For 10 point defects in crystals that contain tellurium, we calculated the change in volume per atom and distance to the site's neighbours with PBE, using Quantum ESPRESSO, and the results are collected in the table below.

| crystal | crystal structure | defect | change in volume (%) | mean distance to neighbours (Å) |
|---|---|---|---|---|
| Sn2TeSe | R-3m | 12.5% I | 1.965 | 3.33 |
| SnPbTe2 | R-3m | 25% Sb | -1.274 | 3.20 |
| PbTe | rock salt | Sb-doped, cell of 32 atoms | -0.671 | 3.19 |
| Pb6Te5Se | C2/m | Sb-doped, cell of 24 atoms | -0.887 | 3.18 |
| CdPbTe2 | R-3m | 25% Bi | 2.433 | 3.17 |
| Pb8Te7Se | C2/m | 6.25% Sb | -0.590 | 3.15 |
| Cr5Te8 | P-3m1 | 10% V | -0.357 | 2.82 |
| HgTe | zinc blende | 6.25% Sb | -0.466 | 2.77 |
| Cd3Hg2Te5 | R3m | 16.7% Ga | -0.356 | 2.77 |
| HgCdTe2 | P-4m2 | 25% Al | -0.372 | 2.73 |

The largest change in volume per atom in the table belongs to CdPbTe2 with 25% Bi (2.433 %), and the smallest belongs to SnPbTe2 with 25% Sb (-1.274 %). Across these crystals, knowing the change in volume per atom says little about the distance to the site's neighbours.